### Results for films that contain antimony: mean nearest-neighbour distance and surface energy

Below are mean nearest-neighbour distance and surface energy of 13 films that contain antimony, all computed with PET-OMAD-S using UPET.

| crystal | crystal structure | film | mean nearest-neighbour distance (Å) | surface energy (J/m²) |
|---|---|---|---|---|
| MgGeSb2(11-20) | P3m1 | 6.6 Å | 2.652 | 0.317 |
| SnSb2Te2S2(10-11) | R-3m | 3.5 Å | 2.659 | 0.411 |
| In3Sb2P(11-20) | P3m1 | 6.7 Å | 2.679 | 0.452 |
| Ga2SbP(11-20) | P3m1 | 4.1 Å | 2.371 | 0.463 |
| AlIn2Sb2As(11-20) | P3m1 | 8.9 Å | 2.647 | 0.483 |
| AlInSbAs(11-20) | P3m1 | 10.8 Å | 2.542 | 0.507 |
| Ga3InSbAs3(010) | Cm | 8.3 Å | 2.493 | 0.515 |
| AlGaSbAs(11-20) | R3m | 8.5 Å | 2.502 | 0.544 |
| Al2GaInSbAs3(010) | Cm | 6.2 Å | 2.493 | 0.633 |
| Al3GaSb2P2(11-20) | R3m | 6.2 Å | 2.457 | 0.657 |
| PdPtSnSb(11-20) | P3m1 | 6.2 Å | 2.646 | 1.026 |
| Ru2SbP(010) | Pmn2_1 | 19.4 Å | 2.433 | 1.352 |
| Nb2SbC(11-20) | P6_3/mmc | 8.3 Å | 2.315 | 2.022 |

Broadly, a crystal with a higher surface energy has a smaller mean nearest-neighbour distance. One case against the tendency is PdPtSnSb(11-20) versus Ga2SbP(11-20): surface energy 1.026 J/m² against 0.463 J/m², but mean nearest-neighbour distance 2.646 Å against 2.371 Å, so the mean nearest-neighbour distance of PdPtSnSb(11-20) is larger. The mean nearest-neighbour distance spans from 2.315 Å for Nb2SbC(11-20) to 2.679 Å for In3Sb2P(11-20).